The table lists volumes per atom for 10 crystals of four elements, calculated with PBE in the unnamed plane-wave code. The mean atomic mass is not a result of the calculations, but follows directly from the chemical formula. Calculations of this kind do not show whether all of these crystals can be made, and some of them exist only on paper.

```
crystal	volume per atom (Å³)	mean atomic mass (u)
YCdPt2P (P4/nmm)	19.78	124.5
La2ZnNiSb4 (P-4m2)	25.28	111.1
TlAuSnF6 (P3m1)	17.48	70.4
AlIn3P3N (Amm2)	22.18	59.8
Zr2HfTiN4 (P2/m)	11.46	58.1
Al2In2AsP3 (Pmm2)	24.12	56.4
KNb2BiO6 (Fm-3m)	13.33	53.0
YAl2BiO6 (I-42m)	10.67	44.8
CaZn4CdO6 (Cm)	13.87	42.5
HfSi2SnO8 (Imm2)	10.42	40.1
```

The largest volume per atom in the table belongs to La2ZnNiSb4 (25.28 Å³), the smallest to HfSi2SnO8 (10.42 Å³). In most pairs of crystals, the one with the higher mean atomic mass also has the larger volume per atom. The tendency does not hold for TlAuSnF6 and Al2In2AsP3. Although the mean atomic mass of TlAuSnF6 is higher (70.4 u compared with 56.4 u), its volume per atom of 17.48 Å³ is smaller than the 24.12 Å³ of Al2In2AsP3. The comparison of Zr2HfTiN4 with CaZn4CdO6 also runs against the tendency. The mean atomic mass of Zr2HfTiN4 is higher (58.1 u versus 42.5 u), but its volume per atom is smaller (11.46 Å³ versus 13.87 Å³). The mean volume per atom is 12.07 Å³ for the 4 crystals that contain oxygen and 20.05 Å³ for all other entries.